Below are the calculated band gaps of 7 crystals of space group R3m that contain oxygen. The calculations used PBE as implemented in Quantum ESPRESSO. All crystals were first relaxed with LDA, and the calculations were then performed on the relaxed structures. The mean atomic mass depends only on the formula of a crystal and is therefore not part of the calculated results.

| crystal | mean atomic mass (u) | band gap (eV) |
|---|---|---|
| ZnHgO2 | 74.49 | 0.000 |
| RuAsO3 | 44.80 | 0.000 |
| CuPdSeO | 66.23 | 0.000 |
| BaSrTi2O6 | 41.67 | 2.085 |
| ZrSnPb2O6 | 72.03 | 3.046 |
| BaSrZr2O6 | 50.34 | 3.453 |
| BaSrHf2O6 | 67.79 | 3.831 |

- Sorting the crystals by band gap does not bring any clear order into their mean atomic masses.
- In the series BaSrTi2O6 2.085 eV, BaSrZr2O6 3.453 eV, BaSrHf2O6 3.831 eV, only one element changes, moving down a group of the periodic table, and the band gap rises at each step.
- The 3 crystals that contain strontium have a mean band gap of 3.123 eV, compared with 0.761 eV for the others.